Using MACE-MPA-0+D3(BJ) as implemented in MACE 0.3.16, the distance to the site's neighbours, change in volume per atom and substitution energy of 20 zinc-doped crystals were calculated. The results are shown below.

```
crystal      crystal structure                                                                 defect  mean distance to neighbours (Å)  change in volume (%)  substitution energy (eV)
CuInS2                P6_3/mmc                                             Zn-doped, cell of 32 atoms                            2.123                  0.25                     -0.20
Al2Ga4InSb7                 Cm                                             Zn-doped, cell of 28 atoms                            2.634                 -0.18                      0.25
AlInCu2O4                 C2/m                                             Zn-doped, cell of 32 atoms                            2.162                  1.93                      3.85
Al2In3As4N                 R3m                                             Zn-doped, cell of 30 atoms                            2.452                  0.43                      0.79
Li5NbO5                   C2/m                                             Zn-doped, cell of 33 atoms                            2.105                  1.02                      2.20
BiSbTe3                    R3m                                             Zn-doped, cell of 35 atoms                            2.943                 -1.44                      0.12
AlGa3As2P2                  Cm                                             Zn-doped, cell of 32 atoms                            2.386                  0.10                      0.72
GaAgTe2                  I-42d                                             Zn-doped, cell of 32 atoms                            2.680                 -0.63                     -0.20
Al4TeSe2S                 P3m1  Zn-doped, +0.75% biaxial strain in the (0001) plane, cell of 32 atoms                            2.491                  1.10                      0.54
Ga3InP4                  P-43m                                             Zn-doped, cell of 32 atoms                            2.380                 -0.12                      0.20
AlCuO2                    R-3m   Zn-doped, +0.8% biaxial strain in the (0001) plane, cell of 28 atoms                            2.060                  0.16                      4.69
Sr2NbAlO6                Fm-3m                                             Zn-doped, cell of 40 atoms                            2.041                  2.23                      5.43
AlGa5AsP5                   Pm                                             Zn-doped, cell of 24 atoms                            2.359                  0.09                      0.43
GaAlP2                   P-4m2                                             Zn-doped, cell of 32 atoms                            2.355                  0.26                      0.68
RbAlF4                  P4/mbm                                             Zn-doped, cell of 24 atoms                            1.994                  3.82                      7.42
AlIn3O6                     R3                                             Zn-doped, cell of 40 atoms                            2.117                  1.89                      4.73
GaInAs2                    R3m                                             Zn-doped, cell of 28 atoms                            2.439                 -1.69                     -0.12
AlAgO2                  Pna2_1                                             Zn-doped, cell of 32 atoms                            1.952                  0.75                      5.21
Al2AsP                    P3m1                                             Zn-doped, cell of 36 atoms                            2.435                  0.25                      1.11
GaSe                  P6_3/mmc                                             Zn-doped, cell of 32 atoms                            2.458                  0.99                      0.55
```

Zn-doped BiSbTe3 shows the largest distance to the site's neighbours in the table (2.943 Å), while the smallest belongs to Zn-doped AlAgO2 (1.952 Å). The distance to the site's neighbours and the substitution energy tend to move in opposite directions: a larger distance to the site's neighbours usually comes with a lower substitution energy.

For Zn-doped Al2In3As4N (distance to the site's neighbours 2.452 Å, substitution energy 0.79 eV) and Zn-doped CuInS2 (distance to the site's neighbours 2.123 Å, substitution energy -0.20 eV), the tendency fails: the larger distance to the site's neighbours belongs to Zn-doped Al2In3As4N, yet its substitution energy is higher. A similar distance to the site's neighbours does not mean a similar substitution energy here: Zn-doped CuInS2 and Zn-doped AlIn3O6 have distances to the site's neighbours of 2.123 Å and 2.117 Å, but substitution energies of -0.20 eV and 4.73 eV.

The energies listed are for neutral defects, where atoms are exchanged with the pure elements.